We tabulate the density, transverse speed of sound, Young's modulus and mean nearest-neighbour distance for 10 crystals of three elements. Every entry was calculated. The method is PET-MAD-S 1.6, and the program is UPET 0.3.1.

| crystal | structure | density (g/cm³) | transverse speed of sound (km/s) | Young's modulus (GPa) | mean nearest-neighbour distance (Å) |
|---|---|---|---|---|---|
| Al5P4N | Imm2 | 2.504 | 4.834 | 145.52 | 2.1879 |
| CsNaCl2 | Cmcm | 3.066 | 1.814 | 25.90 | 2.9128 |
| Ca4TeSe3 | Pm-3m | 3.912 | 2.904 | 80.40 | 3.0310 |
| CuSbS2 | C2/m | 5.478 | 1.701 | 44.07 | 2.5496 |
| TiPdSi2 | Pmn2_1 | 6.129 | 2.830 | 131.83 | 2.5350 |
| Ge3SnPb4 | R3m | 7.173 | 1.513 | 43.64 | 2.7477 |
| VWSi2 | Pmmm | 9.033 | 3.125 | 230.31 | 2.5177 |
| TaAgO3 | R-3c | 9.295 | 2.950 | 213.88 | 2.0728 |
| RuWGe2 | Heusler | 12.452 | 2.345 | 183.98 | 2.6509 |
| PtIrMo6 | Pm-3 | 12.974 | 2.400 | 200.52 | 2.5478 |

Crystals with a higher Young's modulus mostly have a higher transverse speed of sound as well. This is a tendency, not a strict rule. Compare RuWGe2 with Ca4TeSe3. The Young's modulus is higher for RuWGe2, at 183.98 GPa against 80.40 GPa. The transverse speed of sound of RuWGe2, 2.345 km/s, is nevertheless lower than that of Ca4TeSe3, 2.904 km/s. Of all crystals here, Al5P4N has the highest transverse speed of sound. Its value is 4.834 km/s. The lowest transverse speed of sound is that of Ge3SnPb4, at 1.513 km/s.